**Calculated elastic constant C33, Poisson's ratio, transverse speed of sound and longitudinal speed of sound of crystals of space group I4/mmm**

Using SevenNet with SevenNet-0, the elastic constant C33, Poisson's ratio, transverse speed of sound and longitudinal speed of sound were calculated for each of 16 crystals of space group I4/mmm, and the table records the results.

| crystal | C33 (GPa) | Poisson's ratio | transverse speed of sound (km/s) | longitudinal speed of sound (km/s) |
|---|---|---|---|---|
| Ag5Au4 | 124.0 | 0.443 | 1.0 | 3.04 |
| Cd4Ag5 | 88.3 | 0.415 | 1.2 | 3.10 |
| CaLaBi | 62.7 | 0.330 | 1.4 | 2.78 |
| Sn4PbTe4Se | 102.2 | 0.269 | 1.8 | 3.15 |
| Mn2CuO3 | 129.4 | 0.391 | 2.4 | 5.67 |
| Ba3Y2O5F2 | 127.0 | 0.309 | 2.7 | 5.08 |
| SrCaCo2O4 | 130.1 | 0.314 | 2.8 | 5.43 |
| Ba3Sn2O7 | 188.0 | 0.273 | 2.9 | 5.27 |
| CoNi8 | 288.9 | 0.339 | 3.0 | 6.07 |
| Hf2Nb3N5 | 530.1 | 0.344 | 3.1 | 6.44 |
| AlIn4N5 | 226.0 | 0.308 | 3.2 | 6.14 |
| SrCaCr2O4 | 124.8 | 0.269 | 3.4 | 5.96 |
| Hf2TiC2O | 504.8 | 0.275 | 3.4 | 6.11 |
| Mg6HgO7 | 210.3 | 0.314 | 3.5 | 6.79 |
| Mg6CdO7 | 234.3 | 0.282 | 4.2 | 7.71 |
| Mg6ZnO7 | 235.5 | 0.248 | 4.6 | 8.03 |

In this set, the elastic constant C33 ranged from 62.7 GPa for CaLaBi to 530.1 GPa for Hf2Nb3N5. When the crystals were compared by elastic constant C33 and by longitudinal speed of sound, a higher elastic constant C33 was mostly matched by a higher longitudinal speed of sound. This did not hold for CoNi8 and Mg6HgO7. Although the elastic constant C33 was higher for CoNi8 (288.9 GPa) than for Mg6HgO7 (210.3 GPa), the longitudinal speed of sound of CoNi8 (6.07 km/s) was lower than that of Mg6HgO7 (6.79 km/s).